Calculated elastic constant C13 and elastic constant C44 for crystals of two elements

In this exercise we look at 11 crystals of two elements. Their elastic constant C13 and elastic constant C44 were calculated with PBEsol, using VASP 6.6.1, and are listed in the table. Unlike the other columns, the mean atomic mass is not calculated but taken from the formula.

```
crystal  structure  C13 (GPa)  C44 (GPa)  mean atomic mass (u)
TaSe4       P4/mcc       13.9      26.55                    99
MoN       wurtzite      253.8      37.95                    55
ScOs2     P6_3/mmc      216.0      68.59                   142
Si2C         I-4m2      125.0      89.08                    23
Ni3S2          R32       84.2      60.83                    48
AlCu        P4/nmm       91.7      85.80                    45
SO2       P4_32_12        2.1       2.97                    21
Al5Co       I4/mcm       72.1      39.69                    32
GaPt3       I4/mcm      210.3      94.81                   164
GaBi      wurtzite       20.4      17.58                   139
Ti2In     P6_3/mmc       48.7      50.71                    70
```

In most cases, a crystal with a higher elastic constant C44 also has a higher elastic constant C13. Compare AlCu with MoN. The elastic constant C44 of AlCu is higher (85.80 GPa against 37.95 GPa), while its elastic constant C13 is lower (91.7 GPa against 253.8 GPa). Of all the crystals listed, GaPt3 has the highest elastic constant C44 (94.81 GPa) and SO2 the lowest (2.97 GPa).